Computed minimum direct gap, electron affinity and ionisation energy of films with (11-20) faces

Here you find 6 films with (11-20) faces. For each of them, the minimum direct gap, electron affinity and ionisation energy were calculated with PBEsol in VASP 6.6.1, and the table shows the results. Before these calculations, the structures had been relaxed with another method, r2SCAN.

| crystal | crystal structure | film | minimum direct gap (eV) | electron affinity (eV) | ionisation energy (eV) |
|---|---|---|---|---|---|
| BaCd2P2(11-20) | P-3m1 | 4.5 Å | 1.076 | 2.9 | 4.0 |
| Ge2SnTe2Se(11-20) | P3m1 | 8.4 Å | 0.903 | 4.1 | 4.9 |
| B2PN(11-20) | R3m | 7.2 Å | 0.803 | 4.9 | 5.1 |
| MgS2(11-20) | R-3m | 21.9 Å | 1.100 | 4.1 | 5.1 |
| CsGeCl3(11-20) | R3m | 3.9 Å | 3.405 | 2.3 | 5.7 |
| MgCdSe2(11-20) | R3m | 4.3 Å | 2.462 | 3.7 | 6.1 |

If you compare the electron affinity and the minimum direct gap column, you will see that a larger electron affinity mostly goes with a smaller minimum direct gap. Not every pair fits. Take MgS2(11-20) (electron affinity 4.1 eV, minimum direct gap 1.100 eV) and BaCd2P2(11-20) (electron affinity 2.9 eV, minimum direct gap 1.076 eV): MgS2(11-20) has the larger electron affinity, yet its minimum direct gap is larger. With 4.9 eV, the electron affinity of B2PN(11-20) is the largest in this table. The electron affinity of CsGeCl3(11-20), 2.3 eV, is the smallest.